For 15 crystals that contain nitrogen, the mean nearest-neighbour distance, density and band gap were calculated with PBE+D3, using SIESTA 5.4.2. The results are given in the following table. The mean atomic mass given in the table was not a result of the calculations but followed directly from the chemical formula.

```
crystal,structure,mean atomic mass (u),mean nearest-neighbour distance (Å),density (g/cm³),band gap (eV)
GaAgBrN,R3m,68,2.18,6.38,0.0
InN,wurtzite,64,2.19,6.61,0.0
Sn3N4,P6_3/m,59,2.06,5.62,0.0
MgSnN2,R3m,43,2.08,4.84,0.0
CdSiN2,R3m,42,1.84,5.64,0.0
MgSnN2,P3m1,43,2.07,4.86,0.0
MgZnNF,P-6m2,31,2.05,4.16,0.0
MgZnIN,R3m,58,2.41,5.65,0.0
GaInN2,Cm,53,2.02,6.37,0.4
AlBAsN,P-6m2,32,1.89,3.17,0.7
MgSiN2,P3m1,20,1.80,3.03,1.4
GaN,zinc blende,42,1.97,5.94,1.7
Ba2H3NO6,P-62m,32,1.38,4.02,2.5
Zn2SiGeN4,Pc,36,1.86,5.38,2.6
ZnSiN2,Pna2_1,30,1.82,4.84,3.6
```

Crystals with a higher density generally also had a higher mean atomic mass. An exception to this tendency was GaN: its density was higher than that of Sn3N4 (5.94 g/cm³ against 5.62 g/cm³), yet its mean atomic mass was lower (42 u against 59 u). The heavier atoms of Sn3N4 were outweighed by the space they occupied, 17.4 Å³ per atom against 11.7 Å³ for GaN, and this made Sn3N4 the less dense crystal. A further exception was Zn2SiGeN4, which had a higher density than MgSnN2 (R3m) (5.38 g/cm³ against 4.84 g/cm³), yet its mean atomic mass of 36 u was lower than that of MgSnN2 (R3m), at 43 u. The density difference between MgSnN2 (R3m) and Zn2SiGeN4 arose from the space per atom: the atoms of MgSnN2 (R3m) occupied 14.7 Å³ and those of Zn2SiGeN4 11.1 Å³, which more than offset the greater mean atomic mass of MgSnN2 (R3m). Averaged over the 3 crystals that contain gallium, the density was 6.23 g/cm³, compared with 4.82 g/cm³ for the remaining crystals.